Below are the density of states near the Fermi level and work function of 6 sheets that contain titanium. The values are results of LDA calculations carried out with CP2K 2026.2. The crystal structures had been relaxed with PBE+D3(BJ) before these calculations.

\begin{tabular}{lrrr}
\hline
crystal & form & DOS within 0.2 eV of the Fermi level (states/eV per atom) & work function (eV) \\
\hline
TiSnSe3S & 3 layers & 0.23 & 5.90 \\
TiSe2 & 4 layers & 0.31 & 5.51 \\
TiTe2 & 2 layers & 0.47 & 5.09 \\
TiClO & single layer & 0.52 & 5.46 \\
TiBr3 & single layer & 0.75 & 5.29 \\
Ti5AlI2 & single layer & 1.02 & 3.91 \\
\hline
\end{tabular}

The work function and the density of states near the Fermi level tend to change in opposite directions: crystals with a larger work function mostly have a lower density of states near the Fermi level. One exception is TiClO. Its work function is larger than that of TiTe2 (5.46 eV against 5.09 eV), but its density of states near the Fermi level, 0.52 states/eV per atom, is higher than that of TiTe2, 0.47 states/eV per atom. The work function ranges from 3.91 eV for Ti5AlI2 to 5.90 eV for TiSnSe3S.